## Table of minimum direct gaps for crystals that contain oxygen

The values in the following table are the minimum direct gaps of 13 crystals that contain oxygen. I obtained them from HSE06+D3(BJ) calculations carried out in the unnamed code. The structures used here had been relaxed beforehand with PBE, not with the method of the calculations themselves. The mean atomic mass in the table is not a result of the calculations. It follows directly from the formula.

| crystal | structure | minimum direct gap (eV) | mean atomic mass (u) |
|---|---|---|---|
| LuTaO4 | C2/c | 5.8 | 70.0 |
| LaTaO4 | C2/c | 5.9 | 64.0 |
| LiAlO2 | R-3m | 8.1 | 16.5 |
| InCuO2 | R-3m | 2.4 | 52.6 |
| Li2TaNbO6 | R3 | 5.1 | 38.4 |
| AlAgO2 | R-3m | 3.1 | 41.7 |
| BaZrO3 | cubic perovskite | 4.9 | 55.3 |
| YTaO4 | C2/c | 5.9 | 55.6 |
| GaInO3 | P6_3/mmc | 3.1 | 46.5 |
| NaLiI6O16 | P-4 | 4.3 | 43.6 |
| Zr3HfO8 | Pmm2 | 5.9 | 48.3 |
| Li2TaSbO6 | R3 | 5.0 | 41.3 |
| BaCaSn2O6 | P4/mmm | 3.2 | 51.1 |

The minimum direct gap ranges from 2.4 eV for InCuO2 to 8.1 eV for LiAlO2. Between mean atomic mass and minimum direct gap there is no evident link in these data.